The table lists the band gaps of 6 crystals of space group R-3m, calculated with PBE in Elk 10.4.9. Structural relaxation was performed with PBE+D3(BJ) before the property calculations. The mean atomic mass column is obtained from composition alone, not from the calculations.

| crystal | band gap (eV) | mean atomic mass (u) |
|---|---|---|
| In2S3 | 0.502 | 65 |
| Bi2Se3 | 0.158 | 131 |
| Bi2S3 | 0.561 | 103 |
| Bi2Te3 | 0.261 | 160 |
| Sb2Te3 | 0.000 | 125 |
| CdCl2 | 3.457 | 61 |

A higher mean atomic mass is mostly accompanied by a smaller band gap. Bi2Te3 deviates from this trend: its mean atomic mass (160 u) exceeds that of Sb2Te3 (125 u), yet its band gap (0.261 eV) is larger than that of Sb2Te3 (0.000 eV). For Bi2S3 0.561 eV, Bi2Se3 0.158 eV, Bi2Te3 0.261 eV, where a single element is replaced by its heavier homologue, the band gap changes direction along the series.